**Shear modulus and elastic constant C11 of selected crystals that contain gallium**

The table lists the shear modulus and elastic constant C11 of 9 crystals that contain gallium, calculated at the r2SCAN+D3(BJ) level with GPAW.

```
crystal    structure  shear modulus (GPa)  C11 (GPa)
GaIn3Se4        P3m1                   16       76.3
Ga2TeSe       P6_3mc                   18       89.7
Ga2TeSe         P3m1                   18       89.7
AlGaInSb3       P3m1                   28       92.8
AlGa2Sb3       I-4m2                   35      109.8
AlGaInAs3       P3m1                   38      125.4
GaP         wurtzite                   56      174.7
GaAlP2         P-4m2                   54      175.1
AlGa2P3        I-4m2                   55      176.8
```

Crystals with a higher elastic constant C11 tend to have a higher shear modulus. This tendency is not without exceptions. Although GaAlP2 has the higher elastic constant C11 (175.1 GPa against 174.7 GPa for GaP), its shear modulus of 54 GPa is lower than that of GaP, 56 GPa. The mean shear modulus is 55 GPa for the 3 crystals that contain phosphorus and 26 GPa for all others.